We calculated the densities of states near the Fermi level for 9 crystals that contain tellurium using r2SCAN in GPAW 26.7.0, and the results are gathered in the table. Be aware that the structures were not relaxed with the same method. The relaxation was done earlier with PBE+D3(BJ). The mean atomic mass in the table is taken from the formula, not from the calculations.

```
crystal,structure,DOS within 0.2 eV of the Fermi level (states/eV per atom),mean atomic mass (u)
TaTe2,C2/m,0.33,145
ReMoTe4,Cm,0.42,132
Pt3Te2Se4,P3m1,0.29,128
ReMoTe3S,P3m1,0.51,116
NbWTe2Se2,P3m1,0.53,115
WTeC,Cmc2_1,0.45,108
YNbTe2Se2,P-6m2,0.77,99
NbAsTe2Se2,P-6m2,0.67,97
ReMoTeS3,P3m1,0.45,84
```

The density of states near the Fermi level spans a range from 0.29 states/eV per atom for Pt3Te2Se4 up to 0.77 states/eV per atom for YNbTe2Se2, which mark the lowest and highest values in the set. By and large, the density of states near the Fermi level and the mean atomic mass move in opposite directions here: where the density of states near the Fermi level is higher, the mean atomic mass is usually lower. NbWTe2Se2 runs against this trend. Its density of states near the Fermi level is higher than that of ReMoTeS3 (0.53 states/eV per atom against 0.45 states/eV per atom), yet its mean atomic mass is higher (115 u against 84 u). Averaged over the 3 crystals that contain niobium, the density of states near the Fermi level is 0.66 states/eV per atom, compared with 0.41 states/eV per atom for the rest.